Table of substitution energy and distance to the site's neighbours for 14 antimony-doped crystals. The calculations were done in MACE with MACE-MPA-0.

| crystal | crystal structure | defect | substitution energy (eV) | mean distance to neighbours (Å) |
|---|---|---|---|---|
| La5Pb3 | P6_3/mcm | Sb-doped, cell of 32 atoms | -1.173 | 3.5658 |
| Si3Ge5Sn2 | R3m | Sb-doped, cell of 30 atoms | 0.195 | 2.7169 |
| Ge7Sn | Pmm2 | Sb-doped, cell of 32 atoms | 0.238 | 2.6614 |
| Si3Ge | R-3m | Sb-doped, cell of 32 atoms | 0.560 | 2.5767 |
| CdSnS3 | R32 | Sb-doped, cell of 30 atoms | 0.702 | 2.6493 |
| CdHg3Te2Se2 | Cmm2 | Sb-doped, cell of 32 atoms | 0.865 | 2.7910 |
| Si3H | – | Sb-doped, sheet, cell of 32 atoms | 0.978 | 2.5790 |
| La2PbS4 | I-42d | Sb-doped, cell of 28 atoms | 1.474 | 3.0928 |
| PbF2 | fluorite | Sb-doped, cell of 24 atoms | 1.663 | 2.5033 |
| Ge3N4 | I-43d | Sb-doped, cell of 28 atoms | 2.130 | 2.0110 |
| Si2GeO6 | C2 | Sb-doped, cell of 36 atoms | 2.466 | 1.9784 |
| VSe2 | – | Sb-doped, sheet, cell of 36 atoms | 2.770 | 2.6373 |
| BeSe | zinc blende | Sb-doped, cell of 54 atoms | 3.168 | 2.3921 |
| Ba2ZrTiO6 | Fm-3m | Sb-doped, cell of 40 atoms | 6.129 | 2.0555 |

In most cases the crystal with the higher substitution energy has the smaller distance to the site's neighbours. Sb-doped La2PbS4 and Sb-doped Si3Ge don't fit this. The substitution energy of Sb-doped La2PbS4 is higher (1.474 eV vs. 0.560 eV), but its distance to the site's neighbours of 3.0928 Å is larger than the 2.5767 Å of Sb-doped Si3Ge. The substitution energy of Sb-doped Ba2ZrTiO6 is highest in the table at 6.129 eV, while that of Sb-doped La5Pb3 is lowest at -1.173 eV. The defect energies listed are for neutral defects, with the pure elements as the source and sink of atoms.